## A table of maximum zone-centre phonon frequency without LO shift and elastic constant C33 for crystals of space group R3m

The table below lists the maximum zone-centre phonon frequency without LO shift and elastic constant C33 of 16 crystals of space group R3m. All values were calculated with PET-MAD-S 1.6 in UPET.

| crystal | max. phonon at Γ, no LO shift (cm⁻¹) | C33 (GPa) |
|---|---|---|
| Si5Sn3C6 | 1094 | 125 |
| B4P3N | 1012 | 514 |
| TaSi4C5 | 869 | 484 |
| YSc3AlN5 | 698 | 427 |
| AlInSbN | 683 | 143 |
| Y2Sc4InN7 | 633 | 371 |
| In5As2P2N | 521 | 137 |
| In4AsP2N | 518 | 145 |
| Al7InP8 | 478 | 158 |
| Si5Ge6Sn3 | 464 | 130 |
| GaTlAsP | 293 | 121 |
| Ga5Sb4As | 256 | 109 |
| GaIn4As5 | 253 | 110 |
| HgPbSeS | 193 | 82 |
| GaIn4Bi5 | 172 | 67 |
| Cd2SnPb2Te5 | 128 | 63 |

The maximum zone-centre phonon frequency without LO shift ranges from 128 cm⁻¹ for Cd2SnPb2Te5 to 1094 cm⁻¹ for Si5Sn3C6. In most cases, a crystal whose elastic constant C33 is higher also has a maximum zone-centre phonon frequency without LO shift that is higher. Not every crystal fits this picture. For Y2Sc4InN7 the elastic constant C33 is 371 GPa, which is higher than the 125 GPa of Si5Sn3C6, but for Si5Sn3C6 the maximum zone-centre phonon frequency without LO shift is 1094 cm⁻¹, and that of Y2Sc4InN7, 633 cm⁻¹, is lower.